### Computed shear modulus, elastic constant C12 and volume per atom of crystals of three elements

This table gives the shear modulus, elastic constant C12 and volume per atom of 16 crystals of three elements. The values are results of calculations with PBEsol in VASP.

| crystal | structure | shear modulus (GPa) | C12 (GPa) | volume per atom (Å³) |
|---|---|---|---|---|
| Ca2BiI | P3m1 | 5 | 16.39 | 38.948 |
| HgCdTe2 | P3m1 | 13 | 35.29 | 34.479 |
| NaSrSb | P-62m | 23 | 14.50 | 31.062 |
| Sr2AuP | Heusler | 31 | 22.20 | 25.509 |
| CaSn3S4 | Pm-3m | 32 | 17.90 | 23.447 |
| La2Br3F3 | P-6 | 14 | 37.38 | 21.276 |
| CdCN2 | I-42d | 12 | 37.65 | 16.750 |
| Ti2Al5W | P4/mmm | 70 | 138.71 | 15.360 |
| Hf2SeN2 | P-3m1 | 88 | 149.03 | 14.610 |
| ZrSiC2 | P3m1 | 52 | 93.85 | 13.177 |
| TiSnO3 | P4mm | 38 | 89.68 | 12.929 |
| Na2PtH4 | I4/mmm | 13 | 10.53 | 12.784 |
| AlNiCu | P3m1 | 59 | 107.27 | 12.062 |
| BaFeO3 | cubic perovskite | 99 | 105.94 | 11.903 |
| Ni6Cu2C | Fm-3m | 74 | 181.74 | 10.173 |
| ScB2C2 | P4/mbm | 118 | 283.82 | 8.892 |

The elastic constant C12 spans a range from 10.53 GPa for Na2PtH4 to 283.82 GPa for ScB2C2. On the whole, the elastic constant C12 is higher where the shear modulus is higher. This is a tendency, not a law.

Compare NaSrSb and CdCN2. The shear modulus of NaSrSb is higher, at 23 GPa against 12 GPa. Yet its elastic constant C12 is lower: 14.50 GPa against 37.65 GPa. We may divide the table into two groups. The 4 crystals that contain carbon have a mean elastic constant C12 of 149.26 GPa. The others have one of 62.07 GPa.